Calculations with PBE+D3(BJ) in GPAW give the layer spacing, energy above the bulk and minimum direct gap of the 9 sheets that contain lead collected in the table.

| crystal | form | layer spacing (Å) | energy above the bulk (J/m²) | minimum direct gap (eV) |
|---|---|---|---|---|
| SiPbCS | 2 layers | 7.89 | 0.24 | 0.378 |
| ZnPbSe2 | 4 layers | 7.90 | 0.34 | 0.829 |
| ZnPbTe2 | 3 layers | 8.39 | 0.33 | 1.077 |
| ZnPbTeSe | 2 layers | 8.00 | 0.34 | 1.100 |
| TiPbI3Cl3 | 2 layers | 6.19 | 0.20 | 1.114 |
| TiPbBr6 | 2 layers | 5.93 | 0.21 | 1.441 |
| SnPb3O4 | 2 layers | 5.88 | 0.49 | 1.711 |
| TiPbCl6 | 2 layers | 5.51 | 0.19 | 1.962 |
| PbI2 | 3 layers | 6.99 | 0.20 | 2.323 |

The layer spacing ranges from 5.51 Å for TiPbCl6 to 8.39 Å for ZnPbTe2. On the whole, the layer spacing is smaller where the minimum direct gap is larger, though the tendency is not without exceptions. The tendency has exceptions. One is ZnPbTe2, which has a larger minimum direct gap than SiPbCS (1.077 eV against 0.378 eV) but a layer spacing of 8.39 Å, larger than the 7.89 Å of SiPbCS. The minimum direct gap of ZnPbTeSe (1.100 eV) is close to that of TiPbI3Cl3 (1.114 eV). Their layer spacing, however, differs clearly: 8.00 Å against 6.19 Å. If we separate the 3 crystals that contain zinc from the rest, we find a mean layer spacing of 8.10 Å for them and of 6.40 Å for the others.